**Calculated change in volume per atom and distance to the site's neighbours of point defects in crystals that contain gallium**

This table covers 15 point defects in crystals that contain gallium. The change in volume per atom and distance to the site's neighbours shown for each were computed with LDA, and the runs were done in VASP.

```
crystal      crystal structure                                            defect  change in volume (%)  mean distance to neighbours (Å)
Al5GaSb6                  P3m1                        Zn-doped, cell of 36 atoms                  -0.5                           2.5907
ThGa2                 I4_1/amd   25% In, +1.6% biaxial strain in the (001) plane                   4.0                           2.5307
GaInSbAs                   R3m                        Ge-doped, cell of 28 atoms                  -0.8                           2.5057
GaAlP2                      Cm                        In-doped, cell of 32 atoms                   1.5                           2.4862
GaBP2                      R3m                        Pb-doped, cell of 28 atoms                   2.4                           2.4843
AlGa4Sb5                   R3m                        As-doped, cell of 30 atoms                  -1.3                           2.4824
GaIn2P3                   P3m1                        Mg-doped, cell of 24 atoms                  -0.6                           2.4636
GaInB2Sb2P2               P3m1                                            25% Si                  -1.7                           2.2816
GaAlN2                    P3m1                                            25% Sn                   5.1                           2.1699
Al4GaCuO8                F-43m                        In-doped, cell of 28 atoms                   3.7                           2.1238
Ga2Cd3SnO8                  Cm                                           6.25% N                   0.2                           2.0743
Mg2AlGa3O8                Imm2                        Ge-doped, cell of 28 atoms                   1.6                           2.0120
GaN                     Cmc2_1  25% C, +1.2% biaxial strain in the (11-20) plane                   0.2                           1.9784
Al5Ga3N8                    Cm                                           12.5% C                   2.0                           1.9715
Ga2InN3                   P3m1                        Fe-doped, cell of 24 atoms                   0.0                           1.9572
```

We see no clear trend linking the distance to the site's neighbours to the change in volume per atom in this set. The distance to the site's neighbours is largest for Zn-doped Al5GaSb6, with 2.5907 Å, and smallest for Fe-doped Ga2InN3, with 1.9572 Å. A similar distance to the site's neighbours does not mean a similar change in volume per atom. For Pb-doped GaBP2 and As-doped AlGa4Sb5 the distance to the site's neighbours is 2.4843 Å and 2.4824 Å, but the change in volume per atom is 2.4 % and -1.3 %.